The maximum gap near the Fermi level and maximum atomic spin moment shown here were calculated for 10 point defects in crystals that contain oxygen with the unnamed plane-wave code at the DD-RSH-CAM level. The geometries come from a prior relaxation with HSE06.

\begin{tabular}{lrrrr}
\hline
crystal & crystal structure & defect & max. gap near the Fermi level (eV) & max. spin moment of an atom (μB) \\
\hline
Nb2O5 & C2/c & Fe-doped, cell of 28 atoms & 1.8 & 3.88 \\
SnO2 & Pbcn & 12.5\% Mn & 4.8 & 3.08 \\
ZrO2 & P2\_1/c & Ru-doped, cell of 24 atoms & 3.8 & 1.37 \\
Mg2V2O7 & C2/m & O vacancy (4-fold site), cell of 32 atoms & 5.1 & 0.81 \\
LaVO4 & P2\_1/c & P-doped, cell of 24 atoms & 3.4 & 0.76 \\
NbInO4 & P2/c & P-doped, cell of 24 atoms & 2.8 & 0.50 \\
Ba2In2O5 & Ima2 & P-doped, cell of 36 atoms & 2.4 & 0.50 \\
In2Ge2O7 & C2/m & B-doped, cell of 33 atoms & 4.3 & 0.45 \\
TiO2 & I4\_1/amd & Bi-doped, cell of 30 atoms & 2.2 & 0.17 \\
Li7TaO6 & R3 & Zn-doped, cell of 28 atoms & 4.3 & 0.11 \\
\hline
\end{tabular}

Knowing the maximum atomic spin moment of a crystal in this table says little about its maximum gap near the Fermi level. The maximum atomic spin moment ranges from 0.11 μB for Zn-doped Li7TaO6 to 3.88 μB for Fe-doped Nb2O5.